## Results for crystals of three elements: longitudinal speed of sound and volume per atom

The table lists the longitudinal speed of sound and volume per atom of 6 crystals of three elements, which we calculate with r2SCAN+rVV10 in the unnamed plane-wave code.

```
crystal          structure  longitudinal speed of sound (km/s)  volume per atom (Å³)
Ge2SeS                R-3m                                 5.2                20.591
Ca2PbO4               Pbam                                 5.8                13.652
Lu2Hf2O7             Fd-3m                                 5.8                12.538
AlInO3    cubic perovskite                                 7.4                 9.780
CaBe3O4              I-42m                                 8.8                 8.604
Ti4CN3               Pm-3m                                10.5                 9.570
```

The largest value of the volume per atom belongs to Ge2SeS (20.591 Å³) and the smallest to CaBe3O4 (8.604 Å³). The table shows a tendency for the longitudinal speed of sound to decrease as the volume per atom increases. A case that does not fit is the comparison of Ti4CN3 (volume per atom 9.570 Å³, longitudinal speed of sound 10.5 km/s) with CaBe3O4 (volume per atom 8.604 Å³, longitudinal speed of sound 8.8 km/s), where the larger volume per atom is accompanied by a higher longitudinal speed of sound.